Fermi velocity and density of states near the Fermi level of crystals that contain gold: calculated values

I ran LDA calculations in GPAW for 14 crystals that contain gold, and the table gives their Fermi velocity and density of states near the Fermi level. Before these calculations, I relaxed the crystal structures with r2SCAN.

```
crystal   structure  mean Fermi velocity (×10⁵ m/s)  DOS within 0.2 eV of the Fermi level (states/eV per atom)
Au3Sn         Fm-3m                           11.65                                                      0.196
CuAu3          Cmmm                           12.40                                                      0.276
ZnAu3          Cmmm                            9.71                                                      0.289
AgAu3          Cmmm                           12.20                                                      0.291
InAu3         Fm-3m                           13.01                                                      0.296
LiAuSn2       P-3m1                            9.65                                                      0.350
CaCdAu2     Heusler                            9.21                                                      0.382
CuAgAuSn       P3m1                            8.95                                                      0.395
AuSn      CsCl type                           12.53                                                      0.427
GaAuTe2       P-3m1                            7.18                                                      0.452
InAu2Pd      P4/mmm                            6.73                                                      0.453
AgAuO2         R-3m                            3.13                                                      0.464
AuHg2Bi       F-43m                            7.75                                                      0.536
Ni2AuSn       F-43m                            5.95                                                      0.605
```

The density of states near the Fermi level is highest for Ni2AuSn (0.605 states/eV per atom) and lowest for Au3Sn (0.196 states/eV per atom). Where the density of states near the Fermi level is higher, the Fermi velocity is mostly lower. InAu3 does not follow this: its density of states near the Fermi level is higher than that of Au3Sn (0.296 states/eV per atom against 0.196 states/eV per atom), yet its Fermi velocity is higher (13.01 ×10⁵ m/s against 11.65 ×10⁵ m/s).